For 18 point defects in crystals that contain nitrogen, the distance to the site's neighbours, maximum gap near the Fermi level and change in volume per atom were calculated with r2SCAN. The calculations were done in the unnamed code. The table shows the results.

```
crystal     crystal structure                      defect  mean distance to neighbours (Å)  max. gap near the Fermi level (eV)  change in volume (%)
AlN                 rock salt                      3.7% C                             2.03                                 5.0                 0.663
Si5GeN8                    Pm                      20% Ga                             1.86                                 3.8                 4.798
MgZnSi2N4                P2_1   O-doped, cell of 32 atoms                             1.71                                 3.4                 1.596
SiGe5N8                    Cc   O-doped, cell of 28 atoms                             1.91                                 2.8                 1.930
TaNO                   P2_1/c  Hf-doped, cell of 24 atoms                             2.16                                 2.3                 1.205
YScIn2N4                 R-3m  Hf-doped, cell of 32 atoms                             2.25                                 2.3                 0.312
Al2GaInN4                  Cm  Mg-doped, cell of 32 atoms                             2.06                                 2.3                 1.313
AlGa2N3                P6_3mc  Hg-doped, cell of 36 atoms                             2.21                                 2.2                 2.306
Ta3N5                    Cmcm  Sn-doped, cell of 48 atoms                             2.16                                 1.8                 0.655
Zn2PN3                 Cmc2_1  Sb-doped, cell of 36 atoms                             2.31                                 1.7                 6.849
GaAlN2                   R-3m                    12.5% Ge                             2.12                                 1.7                 1.317
CuBC4N4                 P-43m  Bi-doped, cell of 40 atoms                             2.45                                 1.3                 3.124
Al3GaIn2N6               P3m1  Se-doped, cell of 36 atoms                             2.48                                 1.3                 5.158
GaN                  wurtzite  Sb-doped, cell of 36 atoms                             2.25                                 1.3                 2.986
YSc3InN5                  R3m   O-doped, cell of 40 atoms                             2.32                                 0.9                -0.291
Y2ScInN4                I-4m2  Ge-doped, cell of 32 atoms                             2.36                                 0.7                 0.147
Sc7AlN8                  C2/m   O-doped, cell of 32 atoms                             2.27                                 0.6                -0.298
AlGa3In2N6               P3m1   O-doped, cell of 36 atoms                             2.06                                 0.6                 0.707
```

The columns for maximum gap near the Fermi level and distance to the site's neighbours show a trend. The distance to the site's neighbours mostly decreases as the maximum gap near the Fermi level increases. One exception can be seen when Sb-doped Zn2PN3 is compared with O-doped AlGa3In2N6. Sb-doped Zn2PN3 has the larger maximum gap near the Fermi level, 1.7 eV against 0.6 eV. But its distance to the site's neighbours is larger, 2.31 Å against 2.06 Å. The largest distance to the site's neighbours in the table belongs to Se-doped Al3GaIn2N6 (2.48 Å). The smallest distance to the site's neighbours belongs to O-doped MgZnSi2N4 (1.71 Å).